### Table of density and volume per atom for crystals of four elements

This table holds calculated density and volume per atom for 13 crystals of four elements. The calculations used PBEsol and were run in VASP. I did not calculate the mean atomic mass. It comes directly from the chemical formula.

```
crystal      structure  density (g/cm³)  volume per atom (Å³)  mean atomic mass (u)
MnAgPtPb         P-42m             13.2                17.813                   141
ZrHf2Pb3O9      P4/mmm              9.6                13.978                    81
ZnAu2GeTe4         I-4              7.4                29.277                   130
BaCuSnO4          I4mm              6.7                13.566                    55
Zr2MnMoB8         Pmmm              6.4                 9.117                    35
Ga3Sb3As2N4       P3m1              5.8                18.503                    65
Ba2NaBrO6        Fm-3m              5.8                13.546                    47
Ba2Zr2V3O12        R-3              5.8                12.085                    42
Cu3AgP4Se4          Pm              5.2                19.746                    62
GaIn3As2P2          Cm              5.1                25.361                    78
CsCdIBr2        P4/mmm              5.0                35.623                   106
FeCuS2O8          C2/m              3.7                11.503                    26
Cs6ZnCoCl10      I-42m              3.6                33.053                    71
```

Of the crystals in the table, CsCdIBr2 has the largest volume per atom, at 35.623 Å³, and Zr2MnMoB8 has the smallest volume per atom, at 9.117 Å³. Where the mean atomic mass is higher, the volume per atom is mostly larger too.

Against this trend, MnAgPtPb has a volume per atom of 17.813 Å³, which is smaller than the 33.053 Å³ of Cs6ZnCoCl10, although its mean atomic mass of 141 u is higher than the 71 u of Cs6ZnCoCl10. The 5 crystals that contain oxygen have a mean volume per atom of 12.936 Å³, the others a mean of 23.562 Å³.